# Calculated shear modulus, Debye temperature and band gap of crystals that contain oxygen

Calculations with PBEsol in the unnamed plane-wave code give the shear modulus, Debye temperature and band gap of the 17 crystals that contain oxygen shown in the table.

```
crystal     structure  shear modulus (GPa)  elastic Debye temperature (K)  band gap (eV)
BeTeO4            I-4                 17.1                         286.33            2.8
Si3SnO8            C2                 23.1                         359.81            3.5
BiSbAs2O8          Pm                 26.4                         289.06            3.2
Gd4BiSbO4      P4/mmm                 36.2                         252.24            0.0
InCuO2           R-3m                 37.1                         338.15            0.4
BaSrO2          P-3m1                 37.8                         320.84            2.6
Cd4S3O          Pm-3m                 39.2                         312.98            0.0
GdGa3O6          C2/m                 59.3                         445.32            2.3
MgSc3O          Pm-3m                 66.5                         566.63            0.0
SrCaTa2O6      P4/mmm                 70.7                         436.07            0.0
GdGaO3            R3c                 72.0                         441.19            3.2
Mn2ZnO6         P-31m                 72.1                         581.37            0.0
La2Mn2O7        Fd-3m                 89.8                         548.82            0.8
SiC3O8             C2                 90.5                         861.82            6.6
Ti3SnPb2O9      P-3m1                 96.2                         516.60            1.3
IrW3O8           Immm                102.2                         458.68            0.0
BaSrHf2O6      P4/mmm                103.0                         491.34            3.6
```

Here band gap gives no clear indication of Debye temperature.

Whether each of these crystals can be made is not shown by such calculations. Some of them exist only on paper.